This section reports calculated volume per atom and density for 12 crystals of space group I4/mmm. All values were obtained with PET-MAD-S 1.6 as implemented in UPET.

| crystal | volume per atom (Å³) | density (g/cm³) |
|---|---|---|
| Zr2TiC3 | 12.3 | 6.009 |
| Al3Ag | 16.1 | 4.865 |
| CaFe2P2 | 14.3 | 4.951 |
| Co2Pt3Si10 | 14.5 | 7.509 |
| LaPd2As2 | 19.5 | 8.537 |
| Ta2Ru | 16.5 | 15.543 |
| Ta2NbMo2C5 | 10.9 | 10.811 |
| SrFe2P2 | 16.5 | 5.273 |
| BaFe2P2 | 18.0 | 5.747 |
| Ga2BC2 | 10.8 | 5.370 |
| Ba3Hf2Te7 | 37.1 | 6.206 |
| ThCu2Si2 | 16.4 | 8.424 |

Sorting the crystals by volume per atom does not bring out any consistent trend in the density. The relation used here is that density is the mean atomic mass over the volume per atom. A factor of 1.6605 converts the result from u per Å³ to g/cm³.